## Worked example: band gaps of crystals of two elements

Using VASP 6.6.1 with r2SCAN+D4, band gaps were computed for 9 crystals of two elements, and these values make up the table below. Before these calculations, all structures were relaxed with a different method, PBEsol. Mean atomic masses need no calculation of this kind, since they follow from the formula.

| crystal | structure | band gap (eV) | mean atomic mass (u) |
|---|---|---|---|
| BeTe | zinc blende | 2.309 | 68.31 |
| BeS | zinc blende | 3.560 | 20.54 |
| LaHg2 | P6/mmm | 0.000 | 180.03 |
| InBi | Pmmn | 0.000 | 161.90 |
| CdTe | zinc blende | 1.289 | 120.00 |
| BeSe | zinc blende | 3.088 | 43.99 |
| LiF | rock salt | 10.227 | 12.97 |
| SiO2 | I-42d | 6.494 | 20.03 |
| TeO2 | P4_32_12 | 3.267 | 53.20 |

Consider the series BeS 3.560 eV, BeSe 3.088 eV, BeTe 2.309 eV. One element is replaced by the next heavier member of its group each time, and each step lowers the band gap. Next, set band gap against mean atomic mass. On the whole, the crystals with a larger band gap are those with a lower mean atomic mass. TeO2 runs against this trend. Its band gap is larger than that of BeSe (3.267 eV against 3.088 eV), yet its mean atomic mass is higher (53.20 u against 43.99 u).